Table of lattice parameter a, band gap and density for crystals with the cubic perovskite structure

Calculations with BEEF-vdW in VASP provide the lattice parameter a, band gap and density of 6 crystals with the cubic perovskite structure, which are given in the table below.

| crystal | a (Å) | band gap (eV) | density (g/cm³) |
|---|---|---|---|
| SrSiO3 | 3.70 | 2.5 | 5.362 |
| KTaO3 | 4.04 | 2.2 | 6.764 |
| YGaO3 | 3.84 | 2.8 | 6.044 |
| SrGeO3 | 3.87 | 0.0 | 5.982 |
| LuGaO3 | 3.83 | 3.2 | 8.634 |
| LaGaO3 | 3.93 | 3.4 | 7.040 |

In general, a larger band gap goes together with a higher density. SrSiO3 and KTaO3 form an exception: with band gap values of 2.5 eV and 2.2 eV, the density of SrSiO3 (5.362 g/cm³) is lower than that of KTaO3 (6.764 g/cm³).